Listed below are 13 crystals of space group C2/m with their formation energy and minimum direct gap, as obtained from PBE calculations in Quantum ESPRESSO. Unlike the other quantities, the mean atomic mass requires no calculation beyond the formula.

```
crystal,formation energy (eV/atom),mean atomic mass (u),minimum direct gap (eV)
Sc2Al3GaN6,-1.10,27,1.8
YSc2Al3N6,-1.24,29,0.9
Sc2Al3InN6,-0.97,31,2.1
Li2Al3AuO6,-2.31,32,2.6
TiSiSn2O8,-2.13,37,1.8
NaTi2BiO6,-2.41,42,2.9
Ca4AsPI2,-1.48,65,1.7
LuInO3,-2.52,68,2.6
Ba2TaBiO6,-2.52,76,2.6
BiS2,-0.28,91,1.3
Ba2LaNbSe6,-1.51,98,0.4
Pb6Se5S,-0.57,139,0.4
Pb6Te5Se,-0.43,163,0.7
```

Among the 5 crystals that contain oxygen, the formation energy averages -2.38 eV/atom. The other crystals average -0.95 eV/atom. A higher formation energy mostly goes with a smaller minimum direct gap in this set. The tendency does not hold in every case. Compare Sc2Al3InN6 and Ba2LaNbSe6: the former has the higher formation energy (-0.97 eV/atom against -1.51 eV/atom), but its minimum direct gap is larger (2.1 eV against 0.4 eV).

Whether each of these crystals can be synthesized is not established by these calculations, and some are known only as hypothetical structures.